The table lists the volume per atom and density of 8 crystals of two elements, calculated with PET-OMAD-S in UPET 0.3.1.

| crystal | structure | volume per atom (Å³) | density (g/cm³) |
|---|---|---|---|
| Ti3C2 | R3m | 11.82 | 4.71 |
| MgC2 | P4_2/mnm | 12.65 | 2.11 |
| MoP | P6_3/mmc | 14.10 | 7.48 |
| AlAg | R-3m | 16.11 | 6.95 |
| WP2 | Pa-3 | 16.87 | 8.07 |
| CsGa7 | R-3m | 22.45 | 5.74 |
| AlSn3 | P4/mmm | 23.87 | 6.66 |
| KCl | CsCl type | 26.10 | 2.37 |

- The largest volume per atom in the table belongs to KCl, at 26.10 Å³, and the smallest volume per atom to Ti3C2, at 11.82 Å³.
- The data give no clear sign that the volume per atom depends on the density.
- The density equals the mean atomic mass divided by the volume per atom. With the mass in u and the volume in Å³, multiplying by 1.6605 gives the density in g/cm³.